Calculated values of volume per atom, elastic constant C33 and Poisson's ratio follow for 6 crystals of two elements. Method: r2SCAN. Program: unnamed code.

```
crystal  structure  volume per atom (Å³)  C33 (GPa)  Poisson's ratio
Al2Pt       I4/mmm                  15.0      377.7            0.374
WPb2        P6_422                  22.1      206.4            0.344
Ba3O      P6_3/mcm                  43.6       35.2            0.315
Sc2O3         R-3c                  11.7      265.4            0.296
WSi2        P6_422                  13.3      448.6            0.218
MnB       I4_1/amd                   8.4      532.7            0.184
```

Ba3O has the largest volume per atom in the table, at 43.6 Å³. MnB has the smallest, at 8.4 Å³. In most cases, a larger volume per atom goes with a lower elastic constant C33. The trend fails for Al2Pt and Sc2O3. Of the two, Al2Pt has the larger volume per atom, at 15.0 Å³ against 11.7 Å³. Yet its elastic constant C33 of 377.7 GPa is higher than the 265.4 GPa of Sc2O3.